I run PET-OMat-S+D3(BJ) calculations in UPET 0.3.1 for 11 crystals of two elements, and the table shows the resulting formation energy and mean nearest-neighbour distance.

```
crystal	formation energy (eV/atom)	mean nearest-neighbour distance (Å)
In2Te5 (Cmc2_1)	-0.196	2.83
Sb2S3 (C2/m)	-0.341	2.51
Ag2S (Cmcm)	-0.079	2.45
ZrCl4 (C2/c)	-2.112	2.40
HfCl4 (P2/c)	-2.142	2.38
LuN (rock salt)	-2.096	2.36
ZnS (P6_3mc)	-0.874	2.33
Fe2Si3 (P-4c2)	-0.508	2.20
Ge3N4 (Fd-3m)	-0.148	1.93
BP (R-3m)	-0.372	1.85
Ge3N4 (P6_3/m)	-0.201	1.84
```

The formation energy is highest for Ag2S, at −0.079 eV/atom, and lowest for HfCl4, at −2.142 eV/atom. Here the mean nearest-neighbour distance and the formation energy seem unrelated, at least in any way the table makes clear.